Data on crystals that contain tellurium: volume per atom and density

The table below gives the volume per atom and density of 12 crystals that contain tellurium, calculated with SevenNet-l3i5 in SevenNet 0.13.0. The column of mean atomic mass follows directly from each formula rather than from the calculations.

| crystal | volume per atom (Å³) | density (g/cm³) | mean atomic mass (u) |
|---|---|---|---|
| AlGaTeO6 (P-42_1m) | 10.36 | 5.7 | 36 |
| FePb2TeO6 (Fm-3m) | 13.52 | 8.5 | 69 |
| BaNaLaTeO6 (F-43m) | 14.16 | 6.1 | 52 |
| Ge6TeSe2S3 (P4/mmm) | 22.42 | 5.0 | 68 |
| AlAgTeS (C2) | 26.07 | 4.7 | 74 |
| Ge3SnTe2SeS (Pm) | 27.00 | 5.4 | 88 |
| GeTe (R3m) | 28.43 | 5.8 | 100 |
| Ge2Pb2Te2SeS (Pmm2) | 29.28 | 6.6 | 116 |
| ZnTe (P3m1) | 29.60 | 5.4 | 96 |
| ZnCdTeSe (R3m) | 29.69 | 5.4 | 96 |
| Ba2Hf2Te3Se3 (P-6m2) | 32.43 | 6.4 | 125 |
| InTlTe2 (I4/mcm) | 34.77 | 6.9 | 144 |

Of the crystals listed, InTlTe2 has the largest volume per atom (34.77 Å³) and AlGaTeO6 the smallest volume per atom (10.36 Å³). The mean atomic masses and volumes per atom broadly rise together: crystals with a higher mean atomic mass mostly show a larger volume per atom. The tendency does not hold for Ge2Pb2Te2SeS and ZnCdTeSe. Here the crystal with the higher mean atomic mass, Ge2Pb2Te2SeS (116 u against 96 u), has the smaller volume per atom (29.28 Å³ against 29.69 Å³).